We calculated the c-axis phonon-limited resistivity at 300 K, maximum zone-centre phonon frequency without LO shift and minimum optical phonon frequency of 10 crystals of three elements with PBEsol, using the unnamed code, and collected the results in the table below.

```
crystal            c-axis phonon-limited resistivity at 300 K (μΩ cm)  max. phonon at Γ, no LO shift (cm⁻¹)  min. optical phonon at Γ (cm⁻¹)
Ti6SiGe2 (P-62m)                                                   13                                   470                              135
Al3RhIr2 (P4/mmm)                                                   5                                   428                               95
Sc2ZrN3 (P-3m1)                                                    25                                   575                              166
AlCuPt2 (I4/mmm)                                                    3                                   289                               95
Al4CuW (I4/mmm)                                                    10                                   414                               50
B4PN3 (P3m1)                                                       65                                  1121                              216
Zr3CN2 (P-3m1)                                                     13                                   581                              141
Al4CuMo (I4/mmm)                                                   10                                   414                               48
Sc2HfN3 (P-3m1)                                                    15                                   562                              142
Hf3CN2 (P-3m1)                                                     12                                   611                              103
```

The c-axis phonon-limited resistivity at 300 K is highest for B4PN3 (65 μΩ cm) and lowest for AlCuPt2 (3 μΩ cm). On the whole, the minimum optical phonon frequency and the c-axis phonon-limited resistivity at 300 K rise together, though not in every case.

AlCuPt2 and Al4CuMo are an exception. AlCuPt2 has a higher minimum optical phonon frequency than Al4CuMo (95 cm⁻¹ and 48 cm⁻¹), but a lower c-axis phonon-limited resistivity at 300 K (3 μΩ cm and 10 μΩ cm). Crystals that contain nitrogen (5 of them) average 26 μΩ cm in c-axis phonon-limited resistivity at 300 K, against 8 μΩ cm for the remainder.